Results for films with (100) faces: minimum direct gap, ionisation energy and electron affinity

Runs with PW91 in SIESTA 5.4.2 give the minimum direct gap, ionisation energy and electron affinity of 9 films with (100) faces shown below. The geometries are those relaxed beforehand with PBE.

```
crystal        crystal structure             film  minimum direct gap (eV)  ionisation energy (eV)  electron affinity (eV)
KAlF4(100)                 I-4m2            7.3 Å                     6.45                     9.0                    2.57
HfO2(100)                 Pca2_1            7.9 Å                     4.02                     6.9                    2.90
Ga2O3(100)                  C2/m           12.1 Å                     1.89                     7.1                    5.19
GaCuS2(100)               Pmn2_1            7.5 Å                     1.38                     5.4                    4.04
SiGe2(100)                Pmn2_1  8.0 Å, H-capped                     1.38                     4.6                    3.25
Ga2InN3(100)              Cmc2_1           10.0 Å                     1.25                     6.0                    4.82
GaTlTeSe(100)             P4/mbm            8.5 Å                     1.04                     5.5                    4.66
Si2PbC3(100)                Imm2            9.8 Å                     0.52                     4.9                    4.77
BaLi2Si(100)                Pmmn            9.3 Å                     0.51                     2.4                    2.00
```

Sorting by ionisation energy roughly sorts by minimum direct gap too: the higher the ionisation energy, the larger the minimum direct gap, on the whole. Compare GaTlTeSe(100) with SiGe2(100): the ionisation energy of GaTlTeSe(100) is higher at 5.5 eV (against 4.6 eV), but its minimum direct gap of 1.04 eV is smaller than the 1.38 eV of SiGe2(100). The ionisation energy ranges from 2.4 eV for BaLi2Si(100) to 9.0 eV for KAlF4(100).